This page collects band gap and effective hole mass for 10 crystals that contain selenium. All values come from RPBE calculations in SIESTA. We take the structures from an earlier relaxation with PBE.

\begin{tabular}{lrrr}
\hline
crystal & structure & band gap (eV) & hole mass (mₑ) \\
\hline
LuAlSe3 & C2/m & 1.363 & 0.37 \\
ZnCdPb6Se8 & P2/m & 0.621 & 0.21 \\
GaInTl2Se4 & I-42m & 0.790 & 0.63 \\
RuTeSe & Pmn2\_1 & 0.490 & 0.63 \\
InTlSe2 & I4/mcm & 0.869 & 0.57 \\
GaTlSe2 & I4/mcm & 0.651 & 0.69 \\
Mg2Cd2HgSe5 & P3m1 & 0.550 & 0.26 \\
Cd2HgSeS2 & P3m1 & 0.455 & 0.16 \\
Cd5Se4S & R3m & 0.808 & 0.22 \\
Na3Li2Ag3Se4 & Cm & 0.540 & 0.43 \\
\hline
\end{tabular}

GaTlSe2 shows the largest effective hole mass in the table, at 0.69 mₑ, while Cd2HgSeS2 has the smallest, at 0.16 mₑ. Across the table, effective hole mass and band gap vary without a clear pattern between them. For the 4 crystals that contain cadmium, the mean effective hole mass is 0.21 mₑ. For all others it is 0.55 mₑ.